Lattice parameter b, density and lattice parameter a of crystals of space group Cmmm that contain carbon from calculation

The lattice parameter b, density and lattice parameter a in this table belong to 8 crystals of space group Cmmm that contain carbon and result from calculations with GFN1-xTB in tblite.

```
crystal,b (Å),density (g/cm³),a (Å)
Ti3CN2,12.6885,5.393,4.22
Ti8CN7,11.8943,5.513,5.95
ScTi3C4,8.6606,4.898,6.07
Ti4C3O,8.5733,5.153,6.06
Ti4C3,8.4513,4.865,6.03
Ti4CN3,8.4334,5.447,5.96
V4C3O,8.2685,6.052,5.82
V4C3,8.1507,5.864,5.74
```

The density and the lattice parameter a mostly move in opposite directions: where the density is higher, the lattice parameter a is usually smaller. Ti8CN7 and Ti3CN2 go against the tendency. The density of Ti8CN7 is higher (5.513 g/cm³, compared with 5.393 g/cm³), and still its lattice parameter a is larger: 5.95 Å compared with 4.22 Å. If you average the lattice parameter a over the 3 crystals that contain nitrogen, you get 5.38 Å. For the remaining crystals you get 5.94 Å.